## Density and effective electron mass calculated for crystals that contain barium

We calculated the density and effective electron mass of 11 crystals that contain barium with WC in SIESTA. The results are collected in the table.

```
crystal,structure,density (g/cm³),electron mass (mₑ)
BaMoSe4,I4_1/a,4.979,1.049
BaCaZr2O6,Amm2,5.270,0.700
BaZr2SnO6,Amm2,6.079,0.655
Ba2LaSbO6,C2/m,6.481,0.528
BaF2,fluorite,5.020,0.481
BaSrZr2O6,Fm-3m,5.792,0.475
BaSrHf2O6,Fm-3m,7.997,0.451
BaSrPb2O6,Imm2,7.772,0.440
BaCuSeF,P4/nmm,6.336,0.432
Ba2TiPbO6,Fm-3m,7.343,0.358
Ba2ZrSnO6,P4/mmm,6.671,0.297
```

BaMoSe4 shows the largest effective electron mass in the table, 1.049 mₑ, while Ba2ZrSnO6 shows the smallest, 0.297 mₑ. The effective electron mass and the density tend to run in opposite directions: a larger effective electron mass usually comes with a lower density. BaSrHf2O6 does not follow this tendency: its effective electron mass is larger than that of Ba2ZrSnO6 (0.451 mₑ compared with 0.297 mₑ), yet its density is higher (7.997 g/cm³ compared with 6.671 g/cm³). The comparison of BaZr2SnO6 with BaF2 likewise departs from the trend: with a larger effective electron mass of 0.655 mₑ against 0.481 mₑ, BaZr2SnO6 still has a higher density, 6.079 g/cm³ compared with 5.020 g/cm³.